# Calculated band gap, formation energy and volume per atom of crystals of space group R3m

This table holds calculated band gap, formation energy and volume per atom of 9 crystals of space group R3m. Method: PBEsol, program: VASP. The mean atomic mass is listed for reference. It was not computed. It is fixed by the formula.

| crystal | band gap (eV) | formation energy (eV/atom) | mean atomic mass (u) | volume per atom (Å³) |
|---|---|---|---|---|
| Ga4InSb4P | 0.00 | -0.089 | 91.17 | 28.0 |
| MgGeSb2 | 0.00 | 0.063 | 85.11 | 31.6 |
| GaCuO2 | 0.00 | -1.123 | 41.32 | 11.9 |
| Ga3B2Sb5 | 0.00 | 0.227 | 83.96 | 24.1 |
| B4AsP3 | 0.93 | -0.318 | 26.39 | 12.1 |
| Zn3HgSeS3 | 0.97 | -0.606 | 71.49 | 21.4 |
| NaBiPI | 1.05 | -0.544 | 97.46 | 28.7 |
| Sc3In2N5 | 1.06 | -1.036 | 43.45 | 14.7 |
| Sr3LaTa3O12 | 3.21 | -3.174 | 59.82 | 13.0 |

In this table, 3 crystals contain gallium. Their mean band gap is 0.00 eV. The remaining crystals average 1.20 eV. The formation energy and the band gap tend to move in opposite directions in this table. A crystal with a higher formation energy will most often have a smaller band gap. A few may break the pattern. Here is a case that breaks the rule. NaBiPI has a formation energy of -0.544 eV/atom, GaCuO2 one of -1.123 eV/atom. So the formation energy is higher for NaBiPI. Its band gap is 1.05 eV, though, and that is larger than 0.00 eV for GaCuO2.

Band gaps calculated with PBEsol are usually smaller than measured ones. These results say nothing about whether each crystal can be made. A few of them are known only on paper.